## Table of electronic permittivity and band gap for crystals that contain zinc

For 14 crystals that contain zinc, the table shows the electronic permittivity and band gap. These were obtained from r2SCAN+D3(BJ)-ATM calculations in the unnamed plane-wave code.

```
crystal        structure  electronic relative permittivity  band gap (eV)
TiZnO3               R-3                               5.3          3.483
Mg3ZnSiSnO8          R3m                               3.4          3.054
ZnS          zinc blende                               5.4          2.754
ZnGeO3               R3c                               4.3          2.519
ZnAlNO            Pmc2_1                               4.2          2.514
ZrZnN2              P3m1                               7.9          2.485
Zn3CdS4            P-43m                               5.5          2.341
MgZn3SiSnO8          R3m                               3.8          2.332
MgZnO2               R3m                               3.5          2.236
ZnSnO3               R-3                               4.2          2.235
Zn4SiSnO8          F-43m                               4.1          2.081
ZnSe            P4_2/mnm                               6.0          2.058
MgZn2Si3N6          P31m                               4.9          1.558
TiZnN2              P3m1                              10.7          1.344
```

In this table, the band gap and the electronic permittivity show no clear relation. Not every crystal here has been made. Calculations of this kind cannot tell whether it can be. Some are known only on paper.